I calculated the density and volume per atom for 17 crystals of two elements with PBEsol+D4, using Quantum ESPRESSO, and list the results below. Unlike the other columns, the mean atomic mass is fixed by the formula.

```
crystal             density (g/cm³)  volume per atom (Å³)  mean atomic mass (u)
BN (zinc blende)                3.5                   5.8                 12.41
MgS (zinc blende)               2.1                  22.2                 28.18
TiAl3 (I4/mmm)                  3.5                  15.3                 32.20
MnNi3 (Cu3Au type)              9.1                  10.5                 57.75
SnO (P4/nmm)                    6.8                  16.5                 67.35
TiMo (Cmmm)                     7.9                  15.2                 71.91
TiPd (P4/mmm)                   8.7                  14.8                 77.14
MoGe2 (I4/mmm)                  9.2                  14.6                 80.40
HfC (rock salt)                13.0                  12.1                 95.25
PtSe2 (CdI2 type)              10.3                  19.0                117.67
TiAu (CsCl type)               12.4                  16.4                122.42
WMo (Cmmm)                     15.2                  15.3                139.90
TaRu (P4/mmm)                  15.3                  15.3                141.01
PdPt (R-3m)                    17.3                  14.5                150.75
AgAu (WC type)                 15.4                  16.4                152.42
MnPt3 (Cu3Au type)             18.7                  14.2                160.04
HgTe (zinc blende)              8.0                  34.0                164.09
```

At the top end of volume per atom is HgTe with 34.0 Å³. At the bottom end is BN with 5.8 Å³. The density and the volume per atom do not follow each other in any clear way here. I compute density as the mean atomic mass over the volume per atom. For a mass in u and a volume in Å³, the factor 1.6605 converts the result to g/cm³. With density values of 7.9 g/cm³ and 8.0 g/cm³, TiMo and HgTe are almost equal in this respect, yet their volume per atom differs clearly: 15.2 Å³ against 34.0 Å³.